Calculated density, minimum direct gap, effective hole mass and mean nearest-neighbour distance of crystals that contain oxygen

Calculated values of density, minimum direct gap, effective hole mass and mean nearest-neighbour distance for 10 crystals that contain oxygen follow. Method: PBEsol. Program: VASP 6.6.1.

| crystal | structure | density (g/cm³) | minimum direct gap (eV) | hole mass (mₑ) | mean nearest-neighbour distance (Å) |
|---|---|---|---|---|---|
| Si6GeSnO16 | C2 | 2.779 | 3.908 | 3.323 | 1.6420 |
| GeSnO4 | P6_3 | 3.457 | 2.539 | 3.285 | 1.7716 |
| Li2SnTeO6 | R3 | 5.673 | 2.068 | 2.397 | 1.9553 |
| TaNbZnO6 | P4_2nm | 7.022 | 2.503 | 1.870 | 1.9914 |
| ZrSi2GeO8 | Pm | 5.106 | 1.528 | 1.665 | 1.8399 |
| TaAgO3 | cubic perovskite | 9.041 | 2.147 | 1.596 | 2.1413 |
| CaSc2ZrO6 | I-42m | 4.378 | 2.668 | 1.071 | 2.1108 |
| LaScAl2O6 | R32 | 5.436 | 3.821 | 0.982 | 1.9582 |
| LaTiAlPbO6 | P4_2/mmc | 7.526 | 2.294 | 0.862 | 2.0741 |
| Mg3Zn5O8 | Cm | 4.620 | 1.445 | 0.703 | 1.9714 |

Range of the density: from 2.779 g/cm³ for Si6GeSnO16 to 9.041 g/cm³ for TaAgO3. A higher density mostly goes with a larger mean nearest-neighbour distance in this table. Compare Li2SnTeO6 and CaSc2ZrO6: density 5.673 g/cm³ against 4.378 g/cm³, mean nearest-neighbour distance 1.9553 Å against 2.1108 Å. Despite the higher density, Li2SnTeO6 has the smaller mean nearest-neighbour distance.